### Table of maximum gap near the Fermi level and pair interaction energy, point defects in crystals that contain sulfur

The table lists the maximum gap near the Fermi level and pair interaction energy of 7 point defects in crystals that contain sulfur. All values were calculated with r2SCAN+D3(BJ) in the unnamed code.

| crystal | crystal structure | defect | max. gap near the Fermi level (eV) | pair interaction energy, negative for attraction (eV) |
|---|---|---|---|---|
| BiS2 | C2/m | middle pair of I dopants, cell of 36 atoms | 1.38 | −1.0 |
| ZnS | wurtzite | middle pair of B dopants, cell of 36 atoms | 2.76 | −0.3 |
| Al3Ga5Se4S4 | P3m1 | far pair of P dopants, cell of 48 atoms | 0.57 | −0.2 |
| Hf4SeS7 | P3m1 | middle pair of As dopants, cell of 36 atoms | 0.82 | −0.1 |
| HfS2 | CdI2 type | middle pair of Se dopants, cell of 27 atoms | 1.33 | 0.0 |
| Li3NbS4 | P-43m | close pair of Cu dopants, cell of 32 atoms | 2.26 | 0.0 |
| Ga3Se2S | P3m1 | close pair of Te dopants, cell of 36 atoms | 1.26 | 0.1 |

Of all entries, Ga3Se2S (close pair of Te dopants) shows the highest pair interaction energy, 0.1 eV. At the other end is BiS2 (middle pair of I dopants), with −1.0 eV. The maximum gap near the Fermi level gives no useful guide to the pair interaction energy for these crystals.